Debye temperature, volume per atom and formation energy for a set of crystals of three elements

The table below lists the Debye temperature, volume per atom and formation energy of 13 crystals of three elements, calculated with PET-OMat-S in UPET. The mean atomic mass is not a product of the calculations. It is fixed by the chemical formula.

```
crystal,structure,elastic Debye temperature (K),volume per atom (Å³),formation energy (eV/atom),mean atomic mass (u)
Al3In5Te8,C2,158.1,32.34,-0.301,105
ZnGeSb2,I-42d,212.1,29.62,-0.003,95
Mg4TeSe3,P-43m,225.9,28.73,-1.144,58
Al4As3P,P3m1,412.2,22.84,-0.508,45
V2Zn5In,C222,192.3,15.94,0.156,68
TiTaRe2,P4mm,343.5,15.94,-0.225,150
CuRh2Sn,Heusler,333.5,14.98,-0.339,97
Ni2Mo3Si10,I4/mmm,583.7,14.65,-0.214,46
NbMoN,P3m1,432.8,13.26,-0.466,68
Zr7HfC8,C2/m,648.8,12.99,-0.926,57
Mn2SiGe,P2_1,524.5,12.55,-0.279,53
Mn2FePt,Pmmm,464.4,11.92,-0.091,90
Hf2W3N5,P-6m2,467.2,10.94,-0.734,98
```

In most cases, a crystal with a higher Debye temperature has a smaller volume per atom. Ni2Mo3Si10 and Mn2FePt run against this tendency. Ni2Mo3Si10 has the higher Debye temperature of the two (583.7 K against 464.4 K), yet its volume per atom is larger (14.65 Å³ against 11.92 Å³). The highest Debye temperature in the table belongs to Zr7HfC8, at 648.8 K. The lowest belongs to Al3In5Te8, at 158.1 K.